Crystals of two elements and their formation energy, volume per atom and density

Below are 19 crystals of two elements. The columns give their formation energy, volume per atom and density. These values come from r2SCAN calculations in the unnamed plane-wave code. The mean atomic mass is not a calculated result. It follows from the formula.

| crystal | structure | formation energy (eV/atom) | volume per atom (Å³) | mean atomic mass (u) | density (g/cm³) |
|---|---|---|---|---|---|
| W3Mo | R-3m | 0.00 | 15.841 | 162 | 17.0 |
| TaPd2 | I4/mmm | −0.45 | 15.784 | 131 | 13.8 |
| AlRu5 | P-62m | −0.05 | 13.604 | 89 | 10.8 |
| VMo2 | I4/mmm | −0.13 | 14.765 | 81 | 9.1 |
| AlMo3 | P4/mmm | 0.00 | 15.418 | 79 | 8.5 |
| V5Mo3 | P4/mmm | −0.11 | 14.028 | 68 | 8.0 |
| Nb2V | I4/mmm | 0.05 | 16.467 | 79 | 8.0 |
| CoGe2 | fluorite | −0.02 | 14.642 | 68 | 7.7 |
| NbAs2 | C2/m | −0.62 | 18.216 | 81 | 7.4 |
| PdGe | zinc blende | 0.04 | 21.659 | 90 | 6.9 |
| LuAl2 | cubic Laves | −0.55 | 19.048 | 76 | 6.7 |
| Sc3Tl | Cu3Au type | −0.24 | 23.137 | 85 | 6.1 |
| RhP2 | P2_1/c | −0.74 | 15.109 | 55 | 6.0 |
| Ti3In | P6_3/mmc | −0.19 | 17.975 | 65 | 6.0 |
| Ge3Sn5 | P-43m | 0.04 | 30.416 | 101 | 5.5 |
| AgCl | P6_3/mmc | −0.61 | 25.300 | 72 | 4.7 |
| Ti3Al | P6_3/mmc | −0.31 | 16.557 | 43 | 4.3 |
| Si5Ge | P3m1 | 0.01 | 20.538 | 36 | 2.9 |
| Na3N | ReO3 type | 0.20 | 26.104 | 21 | 1.3 |

Crystals with a higher density mostly have a smaller volume per atom. This is a tendency, not a strict rule. An exception: W3Mo has a density of 17.0 g/cm³, above the 8.0 g/cm³ of V5Mo3. Its volume per atom, 15.841 Å³, is larger than the 14.028 Å³ of V5Mo3.

The larger volume per atom of W3Mo would lower its density. The heavier atoms of W3Mo raise it more. Their mean mass is 162 u, compared with 68 u for V5Mo3. Since density is mean atomic mass over volume per atom, W3Mo ends up denser than V5Mo3. Among the crystals here, 4 contain molybdenum. For these, the density averages 10.7 g/cm³. For all others it averages 6.5 g/cm³.